Calculated surface energy, density of states near the Fermi level and work function for films with (100) faces

This memo covers 12 films with (100) faces. For each one the table gives surface energy, density of states near the Fermi level and work function, as calculated with PBE in VASP.

| crystal | crystal structure | film | surface energy (J/m²) | DOS within 0.2 eV of the Fermi level (states/eV per atom) | work function (eV) |
|---|---|---|---|---|---|
| IrO2(100) | P4_2/mnm | 6.8 Å | 1.89 | 0.828 | 6.26 |
| TaReSi4(100) | C2/m | 11.9 Å | 1.99 | 0.436 | 5.05 |
| Ni5Pt(100) | Cmmm | 5.4 Å | 2.12 | 1.674 | 4.97 |
| PtSi(100) | Pnma | 11.3 Å | 1.44 | 0.285 | 4.96 |
| NiPdGe(100) | P4/nmm | 3.6 Å | 1.37 | 0.529 | 4.72 |
| TiTaSi4(100) | Amm2 | 5.3 Å | 1.90 | 0.656 | 4.61 |
| TaRuN(100) | P4/nmm | 6.0 Å | 2.59 | 0.776 | 4.24 |
| ZrTaIr2Si2(100) | Pmn2_1 | 3.9 Å | 2.30 | 0.707 | 4.11 |
| Ta2WMo2(100) | C2/m | 19.6 Å | 2.92 | 0.668 | 3.98 |
| LuZrSb(100) | I4/mmm | 8.5 Å | 1.28 | 1.168 | 3.74 |
| HfTiN2(100) | P4/nmm | 6.3 Å | 2.62 | 0.541 | 3.46 |
| Ti2NbN3(100) | C2/m | 12.9 Å | 1.19 | 0.456 | 2.88 |

There is no obvious pattern connecting surface energy with work function in the table. The work function is largest for IrO2(100), at 6.26 eV, and smallest for Ti2NbN3(100), at 2.88 eV.